The following table covers 6 crystals of space group P6_3/mmc that contain silver. Their electron–phonon coupling constant and density are not measured values but results of PBEsol calculations that I carried out with the unnamed code.

```
crystal  electron–phonon coupling λ  density (g/cm³)
Ag3Pd                         0.094             11.1
Ag3Pt                         0.109             13.3
Ag                            0.136             10.8
Ag3Au                         0.167             12.9
MgAg3                         0.175              8.5
LiAgGe                        0.780              6.3
```

The electron–phonon coupling constant ranges from 0.094 for Ag3Pd to 0.780 for LiAgGe. Where one crystal has a higher density than another, its electron–phonon coupling constant is in most cases smaller. Compared with Ag3Pd, Ag3Pt has a higher density, 13.3 g/cm³ against 11.1 g/cm³. Its electron–phonon coupling constant, however, is larger: 0.109 for Ag3Pt and 0.094 for Ag3Pd.